# Debye temperature, elastic constant C33, density and elastic constant C11 of crystals that contain vanadium: calculated values

The table lists the Debye temperature, elastic constant C33, density and elastic constant C11 of 12 crystals that contain vanadium, calculated with MACE-MPA-0 in MACE.

| crystal | structure | elastic Debye temperature (K) | C33 (GPa) | density (g/cm³) | C11 (GPa) |
|---|---|---|---|---|---|
| VCoNiSi6 | I4mm | 491 | 199 | 4.484 | 200 |
| TiVGe | P-62m | 447 | 226 | 6.231 | 232 |
| NbVPC | R3m | 503 | 243 | 6.149 | 321 |
| Ta2VN3 | P-6 | 365 | 437 | 12.006 | 330 |
| Hf2V3N5 | R-3m | 542 | 425 | 9.699 | 388 |
| Zr2VN3 | P-3m1 | 603 | 357 | 6.852 | 393 |
| V5CN4 | R-3m | 624 | 386 | 6.212 | 401 |
| TiTa2VC2 | P3m1 | 387 | 393 | 10.347 | 406 |
| HfV2CN2 | P3m1 | 595 | 409 | 9.019 | 433 |
| VCr2WN4 | P3m1 | 574 | 468 | 9.165 | 446 |
| Hf3VCN3 | I4mm | 536 | 458 | 11.766 | 525 |
| VMo2N3 | P-6m2 | 712 | 712 | 8.170 | 573 |

The highest density in the table was found for Ta2VN3, at 12.006 g/cm³, and the lowest for VCoNiSi6, at 4.484 g/cm³. Crystals with a higher elastic constant C33 mostly showed a higher density as well. The tendency did not hold for VMo2N3 compared with TiTa2VC2: with a higher elastic constant C33 (712 GPa against 393 GPa), VMo2N3 had a lower density, 8.170 g/cm³ against 10.347 g/cm³. VCr2WN4 and Ta2VN3 formed a further exception: the elastic constant C33 of VCr2WN4 was higher (468 GPa against 437 GPa), whereas its density was lower (9.165 g/cm³ against 12.006 g/cm³). For V5CN4 and TiTa2VC2, the elastic constant C33 was almost equal (386 GPa against 393 GPa), whereas the density differed clearly (6.212 g/cm³ against 10.347 g/cm³). The mean density was 10.161 g/cm³ among the 3 crystals that contain hafnium and 7.735 g/cm³ among the others.